This report covers 6 crystals that contain indium. For each of them I calculated the elastic constant C11 and shear modulus with SevenNet-0 in SevenNet, and the table gives the values.

| crystal | C11 (GPa) | shear modulus (GPa) |
|---|---|---|
| AlInTe3 (P6_3/mmc) | 46.5 | 4 |
| In2SbP (R3m) | 54.4 | 12 |
| InAg5AsO6 (P312) | 162.9 | 29 |
| ZnIn4HgO8 (F-43m) | 163.3 | 40 |
| ScIn3O6 (R3) | 253.6 | 56 |
| ScInO3 (R3c) | 260.0 | 60 |

In this table the ranking by shear modulus and the ranking by elastic constant C11 are identical. The shear modulus ranges from 4 GPa for AlInTe3 to 60 GPa for ScInO3.